# Results for crystals of space group Cm that contain silicon: volume per atom and formation energy

The following table presents the volume per atom and formation energy of 7 crystals of space group Cm that contain silicon, as calculated with PBEsol using VASP.

```
crystal       volume per atom (Å³)  formation energy (eV/atom)
Ca2Si2As3Br3                26.817                      -0.690
ZrHfSi3Ge                   16.471                      -0.682
Li4La4Si5Ge                 20.419                      -0.662
Ni7IrSi8                    12.162                      -0.615
NbVW2Si5                    13.842                      -0.355
WMoSi2Ge2                   14.109                      -0.305
Si5GePbC5                   12.947                       0.377
```

- Among the crystals in the table, Ca2Si2As3Br3 has the largest volume per atom, at 26.817 Å³, and Ni7IrSi8 has the smallest volume per atom, at 12.162 Å³.
- As a rule, though with some deviations, the crystals whose volume per atom is larger are those whose formation energy is lower.
- WMoSi2Ge2 and Ni7IrSi8 do not follow the tendency. The volume per atom is 14.109 Å³ for WMoSi2Ge2 and 12.162 Å³ for Ni7IrSi8, so larger for WMoSi2Ge2, while the formation energy of WMoSi2Ge2 (-0.305 eV/atom) is higher than that of Ni7IrSi8 (-0.615 eV/atom).